# Formation energy, density and volume per atom of crystals of space group C222

Values of formation energy, density and volume per atom for 8 crystals of space group C222 are given below. They were calculated with VASP at the PBE level. Mean atomic mass comes from the chemical formula, not from the calculations.

```
crystal	formation energy (eV/atom)	density (g/cm³)	volume per atom (Å³)	mean atomic mass (u)
GaIn2Sb3	-0.1263	5.367	34.27	111
In3SbP2	-0.1556	4.948	29.54	88
TaNb3Si8	-0.5108	6.413	14.77	57
Ti2NiSi3	-0.4151	4.746	13.92	40
HfGe2SnO8	-2.0123	6.258	12.61	48
Ti3NbO8	-2.9542	4.163	12.12	30
V2H	-0.1538	5.781	9.85	34
TiSi3O8	-2.6454	3.769	9.55	22
```

GaIn2Sb3 has the largest volume per atom in the table, at 34.27 Å³. TiSi3O8 has the smallest, at 9.55 Å³. The volume per atom and the mean atomic mass tend to increase together in this table. The tendency does not hold for Ti2NiSi3 and HfGe2SnO8. Here Ti2NiSi3 has the larger volume per atom, 13.92 Å³ against 12.61 Å³, but a lower mean atomic mass, 40 u against 48 u. Mean volume per atom: 11.43 Å³ for the 3 crystals that contain oxygen, 20.47 Å³ for the rest.